### Table of substitution energy, distance to the site's neighbours and change in volume per atom for silicon-doped crystals

For 15 silicon-doped crystals, the substitution energy, distance to the site's neighbours and change in volume per atom were calculated with PET-MAD-S 1.6 using UPET. The values are given below.

```
crystal      crystal structure                      defect  substitution energy (eV)  mean distance to neighbours (Å)  change in volume (%)
Ba3SnO                   Pm-3m  Si-doped, cell of 35 atoms                       1.4                           3.8199                 -0.83
Ti2AlC                P6_3/mmc  Si-doped, cell of 32 atoms                      -0.3                           2.9355                 -1.02
Al2CuRu                 P4/mmm  Si-doped, cell of 32 atoms                       0.4                           2.7273                 -0.47
AlGa2In5Sb8               Amm2  Si-doped, cell of 32 atoms                       1.0                           2.6465                 -0.16
TaCd2SbAs4                Pmm2  Si-doped, cell of 32 atoms                       0.6                           2.6065                 -1.39
CoGe                     P2_13  Si-doped, cell of 32 atoms                      -0.8                           2.5930                 -0.80
In3P2N                    P3m1  Si-doped, cell of 24 atoms                       0.3                           2.5617                  4.45
GaIn2Sb2As                P3m1  Si-doped, cell of 36 atoms                       0.8                           2.5122                 -1.56
InHgPt                    P3m1  Si-doped, cell of 36 atoms                       0.4                           2.4875                 -1.18
Hf3Nb3Al2C4              P-3m1  Si-doped, cell of 36 atoms                       2.3                           2.4244                  2.48
AlGaSbAs                   R3m  Si-doped, cell of 28 atoms                       0.7                           2.4000                 -1.99
Ga4SbAs3                   R3m  Si-doped, cell of 32 atoms                       1.1                           2.3955                 -0.47
ZnGeAs2                  I-42d  Si-doped, cell of 40 atoms                      -0.2                           2.3853                 -0.49
Cu3AsSe4                 I-42m  Si-doped, cell of 32 atoms                      -1.4                           2.3120                 -1.16
Ti2CN                   P4/mmm  Si-doped, cell of 32 atoms                       3.7                           2.3088                  3.25
```

The largest distance to the site's neighbours in the table is found for Si-doped Ba3SnO (3.8199 Å), and the smallest distance to the site's neighbours for Si-doped Ti2CN (2.3088 Å). No clear relation between change in volume per atom and distance to the site's neighbours is seen in this table. The energies given are for neutral defects, where atoms are exchanged with the pure elements.